Crystals of two elements: densities of states near the Fermi level

For 12 crystals of two elements, I ran PW91 calculations in FLEUR MaX-R8.1 and collected the densities of states near the Fermi level in the table below. These runs start from structures that had already been relaxed with PBEsol. The mean atomic mass is not a calculated result. It follows directly from the chemical formula.

```
crystal    structure  mean atomic mass (u)  DOS within 0.2 eV of the Fermi level (states/eV per atom)
LuH2        fluorite                 59.00                                                       0.19
ZnAu       CsCl type                131.18                                                       0.23
Cu3Sn           Pmmn                 77.34                                                       0.26
Ag3Sb     Cu3Au type                111.34                                                       0.29
GaFe3     Cu3Au type                 59.31                                                       0.54
FePt          P4/mmm                125.46                                                       0.63
LaPt5         P6/mmm                185.72                                                       0.71
AlCo           P2_13                 42.96                                                       0.74
Ta3Si          Pm-3n                142.73                                                       1.05
ZrZn2    cubic Laves                 73.99                                                       1.24
Fe4N           Pm-3m                 47.48                                                       1.24
ZrV2     cubic Laves                 64.37                                                       1.82
```

LuH2 sits at the low end with a density of states near the Fermi level of 0.19 states/eV per atom, and ZrV2 at the high end with 1.82 states/eV per atom. For this set, knowing the mean atomic mass tells you little about the density of states near the Fermi level.